### Films that contain sulfur and their calculated minimum direct gap, electron affinity and ionisation energy

For 9 films that contain sulfur, we calculated the minimum direct gap, electron affinity and ionisation energy with HSEsol, using the unnamed code. The results are collected in the table below. The crystal structures had been relaxed with PBEsol before these calculations.

\begin{tabular}{lrrrrr}
\hline
crystal & crystal structure & film & minimum direct gap (eV) & electron affinity (eV) & ionisation energy (eV) \\
\hline
Mg2Zn2CdS5(11-20) & R3m & 3.9 Å & 3.61 & 3.2 & 6.83 \\
Mg2Zn3S5(11-20) & R3m & 7.7 Å & 3.90 & 3.0 & 6.93 \\
Zn5Se2S3(100) & C2 & 17.3 Å & 2.29 & 4.1 & 6.36 \\
Ba6Sn3Pb3S4O14(100) & – & 9 Å, S at the surface & 1.07 & 6.3 & 7.29 \\
Zn3Hg2S5(11-20) & R3m & 7.8 Å & 2.40 & 4.1 & 6.50 \\
HgSO4(100) & Pmn2\_1 & 9.8 Å & 3.54 & 5.7 & 8.73 \\
Pb5TeSeS3(11-20) & R3m & 6.4 Å & 1.17 & 3.9 & 4.82 \\
BaSrZn2S2O2(010) & Amm2 & 3.9 Å & 3.87 & 2.0 & 5.85 \\
Ti3S2O4(001) & – & 7 Å, S at the surface & 2.00 & 5.6 & 7.57 \\
\hline
\end{tabular}

The electron affinity ranges from 2.0 eV for BaSrZn2S2O2(010) to 6.3 eV for Ba6Sn3Pb3S4O14(100). Crystals with a larger electron affinity tend to have a smaller minimum direct gap, although the trend is not strict.

An example that departs from the trend is HgSO4(100). Its electron affinity of 5.7 eV lies above the 3.9 eV of Pb5TeSeS3(11-20), yet its minimum direct gap is larger: 3.54 eV against 1.17 eV. Averaged over the 5 crystals that contain zinc, the electron affinity is 3.3 eV. For the remaining crystals, the average is 5.4 eV.